Calculated distance to the site's neighbours and gap between filled and empty levels of point defects in crystals that contain titanium

The table lists the distance to the site's neighbours and gap between filled and empty levels of 9 point defects in crystals that contain titanium, calculated with PBEsol in the unnamed code.

| crystal | crystal structure | defect | mean distance to neighbours (Å) | gap between filled and empty levels (eV) |
|---|---|---|---|---|
| Zr2HfTiO8 | P2 | S-doped, cell of 48 atoms | 2.436 | 2.429 |
| TiO2 | I4_1/amd | Rh-doped, cell of 30 atoms | 1.963 | 0.000 |
| HfTiSe2S2 | – | 25% Br, sheet | 2.700 | 0.000 |
| TiS2 | I4_1/amd | Sc-doped, cell of 24 atoms | 2.526 | 0.000 |
| BaTiO3 | Amm2 | 12.5% Zr | 2.083 | 2.261 |
| Zr3TiO8 | P-43m | 6.25% N | 1.875 | 0.000 |
| La2Ti2O7 | Cmc2_1 | Sc-doped, cell of 44 atoms | 2.041 | 0.000 |
| Ba3HfTi2O9 | Cmm2 | P-doped, cell of 30 atoms | 2.492 | 0.114 |
| HfTi2Pt4Sb4 | I-42m | Ta-doped, cell of 44 atoms | 2.619 | 0.000 |

No crystal in the table exceeds HfTiSe2S2 with 25% Br in distance to the site's neighbours (2.700 Å), and none falls below Zr3TiO8 with 6.25% N (1.875 Å). The data show no systematic dependence of distance to the site's neighbours on gap between filled and empty levels. Within the table, the 6 crystals that contain oxygen show a mean distance to the site's neighbours of 2.148 Å, compared with 2.615 Å for those that do not.